Table of ionisation energy and band gap for sheets that contain gallium

Listed below are the calculated ionisation energy and band gap of 6 sheets that contain gallium. The calculations were done with LDA in CP2K 2026.2. The crystal structures used here had been relaxed beforehand with PBE+D3(BJ).

```
crystal,form,ionisation energy (eV),band gap (eV)
GaSe,single layer,5.925,1.87
GaS,2 layers,5.976,1.71
ZnGa2S4,single layer,5.276,0.94
GaSbTeSe2,2 layers,5.106,0.24
Ga3SeS2,3 layers,5.629,1.27
Ga2In2TeS3,single layer,5.589,1.00
```

Of all entries, GaSe shows the largest band gap, at 1.87 eV, while GaSbTeSe2 shows the smallest band gap, at 0.24 eV. Looking down the table, one sees that the ionisation energy mostly follows the band gap: crystals with a larger band gap usually have a higher ionisation energy. The trend does not hold for GaSe and GaS. Although GaSe has the larger band gap of the two (1.87 eV against 1.71 eV), its ionisation energy is lower than that of GaS (5.925 eV against 5.976 eV).